# Results for crystals that contain phosphorus: minimum direct gap, volume per atom and shear modulus

The table lists minimum direct gap, volume per atom and shear modulus for 10 crystals that contain phosphorus. All values were calculated with PBE in VASP.

| crystal | structure | minimum direct gap (eV) | volume per atom (Å³) | shear modulus (GPa) |
|---|---|---|---|---|
| SrGa2P2 | P6_3/mmc | 0.33 | 22.9 | 44.4 |
| AlIn2As2P | Cm | 0.46 | 26.3 | 31.7 |
| Al4PN3 | Pm | 0.52 | 12.7 | 83.2 |
| Al4SbP3 | P-43m | 0.57 | 23.0 | 41.0 |
| Al2BAs2P | Imm2 | 0.66 | 19.1 | 54.5 |
| Al3Sb2P | I-4m2 | 0.82 | 26.8 | 33.0 |
| GaP | R-3m | 1.14 | 21.0 | 50.0 |
| Al4GaAs4P | R3m | 1.25 | 23.0 | 41.4 |
| Al4InP5 | R3m | 1.95 | 21.9 | 43.1 |
| Li3P | P6_3/mmc | 2.13 | 14.6 | 34.6 |

The volume per atom and the shear modulus tend to run opposite. A larger volume per atom usually comes with a lower shear modulus. One exception is SrGa2P2 against Li3P. SrGa2P2 has the larger volume per atom (22.9 Å³ against 14.6 Å³), but its shear modulus is higher: 44.4 GPa against 34.6 GPa.